We calculated the maximum zone-centre phonon frequency without LO shift and lattice parameter a of 11 crystals of the Cu3Au type with WC, using SIESTA 5.4.2. The results are collected in the table.

| crystal | max. phonon at Γ, no LO shift (cm⁻¹) | a (Å) |
|---|---|---|
| Li3Ti | 402.1 | 4.1243 |
| TiAl3 | 355.3 | 3.9600 |
| Ni3Si | 330.2 | 3.4747 |
| GaFe3 | 294.1 | 3.6175 |
| TiPd3 | 228.4 | 3.8707 |
| AuPt3 | 198.4 | 3.9727 |
| CaIn3 | 181.7 | 4.6567 |
| NaIn3 | 176.2 | 4.6479 |
| InAg3 | 166.8 | 4.1746 |
| Ag3Bi | 139.9 | 4.3089 |
| LaIn3 | 138.8 | 4.7218 |

- In most cases, the crystals with a higher maximum zone-centre phonon frequency without LO shift are those with a smaller lattice parameter a.
- Compare Li3Ti with GaFe3. The maximum zone-centre phonon frequency without LO shift of Li3Ti is higher (402.1 cm⁻¹ against 294.1 cm⁻¹), while its lattice parameter a is larger (4.1243 Å against 3.6175 Å), contrary to the tendency.
- Another such case is CaIn3 compared with InAg3. The maximum zone-centre phonon frequency without LO shift of CaIn3, 181.7 cm⁻¹, is higher than the 166.8 cm⁻¹ found for InAg3, yet the lattice parameter a of CaIn3 (4.6567 Å) is larger than that of InAg3 (4.1746 Å).
- The maximum zone-centre phonon frequency without LO shift ranges from 138.8 cm⁻¹ for LaIn3 to 402.1 cm⁻¹ for Li3Ti.